### On the outward shift of the neighbours, defect formation energy and maximum shift of a host atom of point defects in crystals that contain selenium

The following table lists 12 point defects in crystals that contain selenium together with their outward shift of the neighbours, defect formation energy and maximum shift of a host atom, values that were obtained from SevenNet-0+D3(BJ) calculations carried out in SevenNet.

```
crystal      crystal structure                                                                        defect  mean outward shift of neighbours (Å)  defect formation energy (eV)  max. shift of a host atom (Å)
Ca3SnSe4                  Pmmm                                           Ca-on-Sn antisite, cell of 32 atoms                                -0.061                          -3.4                           0.07
Zr2HfSe6                 P-3m1                                                  Zr vacancy, cell of 35 atoms                                -0.149                           6.3                           0.17
BiSbSe3                    R3m                                   Se vacancy (next to 3 Bi), cell of 34 atoms                                 0.039                           1.3                           0.19
HfSeS                     P3m1  Se-on-S antisite, +1.5% biaxial strain in the (0001) plane, cell of 27 atoms                                 0.047                           0.5                           0.05
GaInSeS                   P3m1                              Se-on-S antisite (site 4 of 4), cell of 48 atoms                                 0.060                           0.2                           0.07
BiSb3Te5Se                 R3m                             Bi-on-Sb antisite (site 3 of 3), cell of 30 atoms                                 0.042                          -0.3                           0.06
ZnSe               zinc blende                                                  Se vacancy, cell of 31 atoms                                -0.598                           2.4                           0.60
GaSe                       R3m                             Se-on-Ga antisite (site 2 of 2), cell of 28 atoms                                 0.116                           0.6                           0.15
Ga3InSe2S2                P3m1                                    Se vacancy (site 2 of 2), cell of 31 atoms                                -0.256                           2.3                           0.26
Zr2Hf3Se7S3               P3m1                                    Se vacancy (site 7 of 7), cell of 59 atoms                                 0.151                           3.0                           0.15
Bi2Sb2Se3S3                R3m                    Se-on-Bi antisite (next to 3 S and 3 Se), cell of 30 atoms                                -0.144                           1.3                           0.26
Bi3SbTe4Se2                  –                      Te-on-Bi antisite (site 2 of 3), sheet, cell of 20 atoms                                -0.072                           1.0                           0.33
```

Broadly speaking, the maximum shift of a host atom falls as the outward shift of the neighbours rises in this set, so that crystals with a larger outward shift of the neighbours mostly show a smaller maximum shift of a host atom. The comparison between the Se vacancy in Zr2Hf3Se7S3 and the Bi-on-Sb antisite in BiSb3Te5Se does not fit this picture. The outward shift of the neighbours of the Se vacancy in Zr2Hf3Se7S3 is 0.151 Å, larger than the 0.042 Å of the Bi-on-Sb antisite in BiSb3Te5Se, but the maximum shift of a host atom of the Se vacancy in Zr2Hf3Se7S3 is larger, at 0.15 Å compared with 0.06 Å.

All defects are treated as neutral, with their energies given for the exchange of atoms with the pure elements.